**Table of lattice parameter a and band gap for crystals of space group P-4m2 that contain antimony**

The table below lists the lattice parameter a and band gap of 9 crystals of space group P-4m2 that contain antimony, as I calculated them with SCAN in GPAW.

| crystal | a (Å) | band gap (eV) |
|---|---|---|
| Mg2Cu2SnSb | 4.3274 | 0.000 |
| In2SbP | 4.3753 | 0.000 |
| In2SbAs | 4.4538 | 0.000 |
| Ga2SbP | 4.0878 | 0.410 |
| GaAlSb2 | 4.3362 | 0.575 |
| Al2SbP | 4.1013 | 0.902 |
| Al2SbAs | 4.1798 | 1.018 |
| B2SbAs | 3.5375 | 1.034 |
| Al2Ga2SbAs3 | 4.0981 | 1.051 |

The lattice parameter a and the band gap tend to move in opposite directions, with some exceptions. I note Al2SbAs and Ga2SbP as one departure from the rule. The lattice parameter a of Al2SbAs (4.1798 Å) is larger than that of Ga2SbP (4.0878 Å), and still its band gap, 1.018 eV, is larger than 0.410 eV. I would point to Ga2SbP and Al2SbP, whose lattice parameter a is 4.0878 Å and 4.1013 Å, nearly the same, while the band gap is 0.410 eV for Ga2SbP and 0.902 eV for Al2SbP. I split the table into the 4 crystals that contain aluminium and the others. The mean band gap is 0.886 eV for the first group and 0.289 eV for the second. In the series Al2SbP 0.902 eV, Ga2SbP 0.410 eV, In2SbP 0.000 eV, only one element changes, and the band gap decreases at every step.